### Table of formation energy and minimum optical phonon frequency for crystals of space group P-6m2

Calculations with PET-MAD-S 1.6, performed in UPET 0.3.1, provide the formation energy and minimum optical phonon frequency of 11 crystals of space group P-6m2, which are shown in the table.

```
crystal,formation energy (eV/atom),min. optical phonon at Γ (cm⁻¹)
TaNbP2,-1.07,173
Na8Li3InPb4,-0.22,-33
HfRuN2,-0.37,-421
Nb2SeS,-0.89,135
Cd2Cu2AsP,0.03,-58
Ti9Nb,0.03,-49
Zr4HgGeC2,-0.84,59
TaMo2CN2,-0.68,125
TiRuWC,-0.41,47
Ti4ZnGeC2,-0.81,91
KTiPBr2,-1.29,78
```

Crystals with a higher minimum optical phonon frequency tend to have a lower formation energy, although the relation is not strict. Not every pair follows this rule. With 135 cm⁻¹ against 78 cm⁻¹, Nb2SeS has a higher minimum optical phonon frequency than KTiPBr2, but its formation energy is higher: −0.89 eV/atom compared with −1.29 eV/atom. Ti9Nb also departs from the tendency. Its minimum optical phonon frequency of −49 cm⁻¹ is higher than the −421 cm⁻¹ of HfRuN2, yet its formation energy, 0.03 eV/atom, is higher than that of HfRuN2, which is −0.37 eV/atom. In this set, TaNbP2 stands at the top in minimum optical phonon frequency, with 173 cm⁻¹, and HfRuN2 at the bottom, with −421 cm⁻¹.

Imaginary phonon frequencies are listed in the table as negative numbers. Where such a value appears, the structure is not stable in the form given.